**Results for films with (10-10) faces: work function, mean nearest-neighbour distance and density of states near the Fermi level**

The table lists the work function, mean nearest-neighbour distance and density of states near the Fermi level of 9 films with (10-10) faces. I calculated all values with PBEsol in VASP 6.6.1.

```
crystal	crystal structure	film	work function (eV)	mean nearest-neighbour distance (Å)	DOS within 0.2 eV of the Fermi level (states/eV per atom)
Mg(10-10)	hcp	16.5 Å	3.675	3.12	0.49
NiTe(10-10)	–	10 Å, Te at the surface	4.673	2.56	0.59
Ta2GaC(10-10)	–	8 Å, Ga at the surface	4.350	2.28	0.59
NiAs(10-10)	NiAs type	12.5 Å	4.918	2.38	0.59
Ni4Te3Se(10-10)	–	14 Å, Se at the surface	5.069	2.55	0.63
Os(10-10)	hcp	9.4 Å	5.142	2.63	0.97
CoNi2O3(10-10)	P-3m1	5.0 Å	5.760	1.82	1.05
Zr(10-10)	–	11 Å, Zr at the surface	3.884	3.11	1.41
ZrHf(10-10)	R-3m	4.5 Å	3.921	2.94	1.69
```

Where the mean nearest-neighbour distance is larger, the work function is mostly smaller. An exception to this is Os(10-10). Its mean nearest-neighbour distance (2.63 Å) is larger than that of Ta2GaC(10-10) (2.28 Å), yet its work function (5.142 eV) is larger than the 4.350 eV of Ta2GaC(10-10). At the top of the mean nearest-neighbour distance range is Mg(10-10) with 3.12 Å, and at the bottom is CoNi2O3(10-10) with 1.82 Å.